# Point defects in crystals that contain silicon compared by gap between filled and empty levels and maximum shift of a host atom

We report here the gap between filled and empty levels and maximum shift of a host atom of 11 point defects in crystals that contain silicon. Each value comes from an r2SCAN calculation run in VASP 6.6.1.

| crystal | crystal structure | defect | gap between filled and empty levels (eV) | max. shift of a host atom (Å) |
|---|---|---|---|---|
| SiGe2SnO8 | Cmmm | Sn-on-Ge antisite, cell of 24 atoms | 2.9 | 0.1 |
| Si3GeO8 | Cmmm | He interstitial, cell of 25 atoms | 4.8 | 0.3 |
| Si4SnC5 | R3m | Sn-on-Si antisite (site 1 of 4), cell of 40 atoms | 1.1 | 0.3 |
| SiGeO4 | C222_1 | Si vacancy, cell of 23 atoms | 1.7 | 0.6 |
| Zr3Si3N8 | R3 | N vacancy (next to 2 Si), cell of 27 atoms | 0.6 | 0.3 |
| BaTiSi3O9 | P-6c2 | Ti-on-Si antisite, cell of 28 atoms | 3.7 | 0.2 |
| Si10GeSn | Cm | Ge interstitial, cell of 37 atoms | 0.0 | 0.1 |
| Si3Ge5 | Pmm2 | Si interstitial, cell of 33 atoms | 0.0 | 0.1 |
| Si7Ge | I-42m | F interstitial, cell of 33 atoms | 0.0 | 0.6 |
| Si5Sn | P2_1/m | Sn vacancy, cell of 23 atoms | 0.0 | 0.5 |
| NaSi2N3 | Cmc2_1 | N vacancy (5-fold site), cell of 35 atoms | 1.2 | 0.1 |

Averaged over the 4 crystals that contain oxygen, the gap between filled and empty levels is 3.3 eV. For the remaining crystals the average is 0.4 eV. Comparing the gap between filled and empty levels with the maximum shift of a host atom across the table reveals no consistent pattern.